Crystals that contain oxygen: minimum direct gaps

Below are minimum direct gaps of 6 crystals that contain oxygen. None of the values is measured. They were computed in the unnamed code with r2SCAN0. The geometries are PBEsol-relaxed. Mean atomic mass is derived from the formula. It is not an output of the calculations.

| crystal | structure | mean atomic mass (u) | minimum direct gap (eV) |
|---|---|---|---|
| ScAlGa2O6 | R3 | 30.7 | 7.08 |
| SnSiO4 | P2_1 | 35.1 | 6.14 |
| Ga2O3 | R-3c | 37.5 | 5.96 |
| Hf3SnO8 | P-4m2 | 65.2 | 5.40 |
| ScGaCu2O4 | P-3m1 | 38.2 | 4.76 |
| La2ZrPbO6 | R-3 | 67.2 | 4.62 |

The minimum direct gap and the mean atomic mass tend to move in opposite directions. Crystals with a larger minimum direct gap mostly have a lower mean atomic mass. Compare Hf3SnO8 with ScGaCu2O4. The minimum direct gap of Hf3SnO8 is larger, at 5.40 eV against 4.76 eV. The mean atomic mass of Hf3SnO8 is higher, at 65.2 u against 38.2 u. This breaks the trend. ScAlGa2O6 has the largest minimum direct gap in the table: 7.08 eV. La2ZrPbO6 has the smallest: 4.62 eV.

Not all of these crystals are known to be makeable. The calculations do not settle this. Some exist only on paper.